Table of estimated Vickers hardness and mean nearest-neighbour distance, crystals that contain antimony

We calculated estimated Vickers hardness and mean nearest-neighbour distance for 12 crystals that contain antimony. The runs used PET-OMat-S in UPET. Results are in the table.

```
crystal               estimated Vickers hardness (GPa)  mean nearest-neighbour distance (Å)
GaIn3Sb2As2 (Pmm2)                                3.33                                2.689
AlIn6Sb2As5 (Cm)                                  3.67                                2.655
In4SbAsP2 (I-42m)                                 3.73                                2.644
AlGaIn2Sb2As2 (Pmm2)                              3.90                                2.620
GaAlSb2 (Pmn2_1)                                  4.23                                2.691
Ga3InSbAs3 (Amm2)                                 4.26                                2.567
Ga6BSb4As3 (R3m)                                  5.08                                2.475
Al2SbAs (Pmn2_1)                                  5.09                                2.532
Al3SbAs2 (P3m1)                                   5.13                                2.515
Al3SbAsP (Imm2)                                   5.35                                2.489
Ga8SbAs2P5 (R3m)                                  6.14                                2.413
GaInB6Sb8 (Amm2)                                  7.03                                2.357
```

In most cases, a larger mean nearest-neighbour distance goes with a lower estimated Vickers hardness. GaAlSb2 and AlIn6Sb2As5 do not fit. With 2.691 Å against 2.655 Å, GaAlSb2 has the larger mean nearest-neighbour distance. Its estimated Vickers hardness, 4.23 GPa, is nonetheless higher than that of AlIn6Sb2As5, 3.67 GPa. The mean nearest-neighbour distance ranges from 2.357 Å for GaInB6Sb8 to 2.691 Å for GaAlSb2.